**Calculated volume per atom and density of states near the Fermi level for crystals of space group P6_3/mmc**

Below are volume per atom and density of states near the Fermi level of 7 crystals of space group P6_3/mmc. All values come from r2SCAN calculations run in the unnamed code.

```
crystal  volume per atom (Å³)  DOS within 0.2 eV of the Fermi level (states/eV per atom)
Ni3Si                    10.4                                                      0.583
Ni3Ge                    11.0                                                      0.648
Ni3Sn                    12.5                                                      0.579
Rh3Mo                    14.0                                                      0.789
Sc2GaC                   17.3                                                      0.574
GaSe                     24.7                                                      0.347
ZnPb3                    27.7                                                      0.440
```

As a rule, though not without exceptions, a crystal with a larger volume per atom has a lower density of states near the Fermi level. The comparison between Rh3Mo and Ni3Si breaks the pattern. The volume per atom is 14.0 Å³ for Rh3Mo and 10.4 Å³ for Ni3Si, but the density of states near the Fermi level of Rh3Mo, 0.789 states/eV per atom, is higher than the 0.583 states/eV per atom found for Ni3Si. Along Ni3Si 0.583 states/eV per atom, Ni3Ge 0.648 states/eV per atom, Ni3Sn 0.579 states/eV per atom, one element moves down its group, but the density of states near the Fermi level neither rises nor falls all the way.